**Table of maximum gap near the Fermi level and change in volume per atom for point defects in crystals that contain tellurium**

Calculated data: maximum gap near the Fermi level and change in volume per atom of 10 point defects in crystals that contain tellurium. Method: r2SCAN. Program: VASP.

| crystal | crystal structure | defect | max. gap near the Fermi level (eV) | change in volume (%) |
|---|---|---|---|---|
| Cd5Te4S | R3m | Tl-doped, cell of 30 atoms | 0.52 | 1.61 |
| Mg3Zn3TeSe5 | P31m | 6.67% Sb | 1.80 | 1.34 |
| Zn2TeSe | P3m1 | 5.56% Al | 1.10 | 1.05 |
| PbTe | rock salt | I-doped, cell of 32 atoms | 0.94 | 1.03 |
| Zn5CdTe6 | Cm | 20% Li | 1.63 | 0.05 |
| In3Ag3Hg2Te8 | P-4 | Cd-doped, cell of 32 atoms | 0.31 | −0.03 |
| GeTe | R3m | Ga-doped, cell of 32 atoms | 0.35 | −0.62 |
| AlCuTeS | I2_12_12_1 | Co-doped, cell of 32 atoms | 0.40 | −0.78 |
| Li8TeS3 | Pm-3m | Br-doped, cell of 48 atoms | 2.93 | −1.29 |
| ZnCdTe2 | P3m1 | P-doped, cell of 36 atoms | 1.22 | −2.13 |

Br-doped Li8TeS3 has the largest maximum gap near the Fermi level in the table, 2.93 eV. Cd-doped In3Ag3Hg2Te8 has the smallest maximum gap near the Fermi level, 0.31 eV. In this table, change in volume per atom and maximum gap near the Fermi level show no clear relation.